**Calculated volume per atom, band gap and density for crystals that contain arsenic**

This entry gives volume per atom, band gap and density for 10 crystals that contain arsenic. The values come from RPBE calculations in the unnamed plane-wave code.

```json
[
  {"crystal": "ZrCoAs", "structure": "P-42m", "volume per atom (Å³)": 17.7, "band gap (eV)": 0.00, "density (g/cm³)": 7.032},
  {"crystal": "ZrCoAs", "structure": "half-Heusler", "volume per atom (Å³)": 16.9, "band gap (eV)": 1.21, "density (g/cm³)": 7.361},
  {"crystal": "InAs", "structure": "zinc blende", "volume per atom (Å³)": 30.6, "band gap (eV)": 0.00, "density (g/cm³)": 5.149},
  {"crystal": "AlAs", "structure": "wurtzite", "volume per atom (Å³)": 24.0, "band gap (eV)": 1.71, "density (g/cm³)": 3.521},
  {"crystal": "LaAs", "structure": "NiAs type", "volume per atom (Å³)": 31.5, "band gap (eV)": 0.00, "density (g/cm³)": 5.637},
  {"crystal": "ZrCoAs", "structure": "P4_2/mmc", "volume per atom (Å³)": 17.8, "band gap (eV)": 0.00, "density (g/cm³)": 7.003},
  {"crystal": "GaAlAs2", "structure": "P3m1", "volume per atom (Å³)": 24.2, "band gap (eV)": 0.57, "density (g/cm³)": 4.224},
  {"crystal": "ZrCoAs", "structure": "P4/nmm", "volume per atom (Å³)": 18.4, "band gap (eV)": 0.00, "density (g/cm³)": 6.757},
  {"crystal": "LaAs", "structure": "rock salt", "volume per atom (Å³)": 30.5, "band gap (eV)": 0.00, "density (g/cm³)": 5.822},
  {"crystal": "GaIn2Sb2As", "structure": "P3m1", "volume per atom (Å³)": 33.2, "band gap (eV)": 0.00, "density (g/cm³)": 5.152}
]
```

Density ranges from 3.521 g/cm³ for AlAs to 7.361 g/cm³ for ZrCoAs (half-Heusler). A larger volume per atom mostly goes with a lower density in this table. LaAs (NiAs type) goes against this: its volume per atom is larger than that of AlAs (31.5 Å³ against 24.0 Å³), yet its density is higher (5.637 g/cm³ against 3.521 g/cm³). Density is mean atomic mass over volume per atom. LaAs (NiAs type) has the larger volume per atom, but its mean atomic mass of 106.9 u exceeds the 51.0 u of AlAs by enough to make it denser. GaIn2Sb2As and GaAlAs2 also break the trend. GaIn2Sb2As has the larger volume per atom (33.2 Å³ against 24.2 Å³), but its density of 5.152 g/cm³ is higher than the 4.224 g/cm³ of GaAlAs2. GaIn2Sb2As is denser than GaAlAs2 although it has the larger volume per atom. The reason is the heavier atoms of GaIn2Sb2As: 103.0 u on average against 61.6 u. The mean density is 7.038 g/cm³ over the 4 crystals that contain zirconium. Over the others it is 4.918 g/cm³.